# Results for point defects in crystals that contain oxygen: change in volume per atom and distance to the site's neighbours

The table lists the change in volume per atom and distance to the site's neighbours of 13 point defects in crystals that contain oxygen, calculated with r2SCAN in VASP.

| crystal | crystal structure | defect | change in volume (%) | mean distance to neighbours (Å) |
|---|---|---|---|---|
| Ga2O3 | R-3c | 8.33% As | 11.1 | 2.4596 |
| Ba3HfTi2O9 | Pmm2 | Cl-doped, cell of 30 atoms | 6.3 | 2.4693 |
| MgZn2O3 | R3 | 8.33% Cl | 6.1 | 2.4824 |
| NaNO3 | R-3c | 16.7% F | 5.0 | 2.1218 |
| MgZnIn4O8 | F-43m | 12.5% F | 4.1 | 2.3359 |
| RhO2 | rutile | 12.5% F | 2.2 | 2.0741 |
| BaSnP2O8 | C2/m | 25% Si | 1.5 | 1.6188 |
| SnSiO4 | Cmmm | In-doped, cell of 24 atoms | 1.5 | 2.1016 |
| ZrHfTi2O8 | Pm | N-doped, cell of 24 atoms | 1.1 | 1.9775 |
| LiO | P6_3/mmc | N-doped, cell of 32 atoms | 1.0 | 1.4273 |
| GeO2 | P4_2/mnm | B-doped, cell of 24 atoms | 0.2 | 1.9845 |
| Mg2ZnO3 | P-6m2 | 8.33% Cu | 0.0 | 2.0577 |
| KNbO3 | R3m | Ta-doped, cell of 35 atoms | -0.3 | 1.9167 |

- Where the change in volume per atom is larger, the distance to the site's neighbours is usually larger too.
- The trend does not hold for BaSnP2O8 with 25% Si compared with Mg2ZnO3 with 8.33% Cu. With a change in volume per atom of 1.5 % against 0.0 %, BaSnP2O8 with 25% Si still has the smaller distance to the site's neighbours, 1.6188 Å against 2.0577 Å.
- The 3 crystals that contain magnesium have a mean distance to the site's neighbours of 2.2920 Å. For the others, the mean is 2.0151 Å.